# Results for crystals of two elements: band gap, effective hole mass and mean nearest-neighbour distance

We calculated band gap, effective hole mass and mean nearest-neighbour distance for 13 crystals of two elements. The method was PBE+D3 and the program was CP2K 2026.2. The results are collected in the table below.

| crystal | band gap (eV) | hole mass (mₑ) | mean nearest-neighbour distance (Å) |
|---|---|---|---|
| Li3Bi (Fm-3m) | 0.3 | 0.2 | 2.86 |
| BSb (zinc blende) | 0.7 | 0.2 | 2.28 |
| AuI (P4_2/ncm) | 1.1 | 0.6 | 2.68 |
| CdS (wurtzite) | 1.1 | 0.3 | 2.55 |
| Al4C3 (R-3m) | 1.4 | 0.8 | 1.96 |
| SO3 (R-3c) | 1.6 | 1.9 | 1.69 |
| GaN (wurtzite) | 1.7 | 0.4 | 1.97 |
| BaO (rock salt) | 2.0 | 1.0 | 2.78 |
| BiCl3 (P-31m) | 2.9 | 1.3 | 2.76 |
| KBr (rock salt) | 4.2 | 1.4 | 3.36 |
| AlCl3 (C2/m) | 5.0 | 1.6 | 2.34 |
| CO2 (Fddd) | 5.3 | 1.2 | 1.38 |
| CaF2 (fluorite) | 7.2 | 2.0 | 2.39 |

On the whole, a larger effective hole mass goes with a larger band gap in this table. A few crystals may not follow this. Not every pair fits. Compare SO3 (effective hole mass 1.9 mₑ, band gap 1.6 eV) with CO2 (effective hole mass 1.2 mₑ, band gap 5.3 eV). The effective hole mass is larger for SO3, and yet the band gap is smaller. A further exception comes from Al4C3 and GaN. Here Al4C3 has a larger effective hole mass of 0.8 mₑ, while GaN has 0.4 mₑ. Even so, the band gap of Al4C3 is smaller: 1.4 eV against 1.7 eV.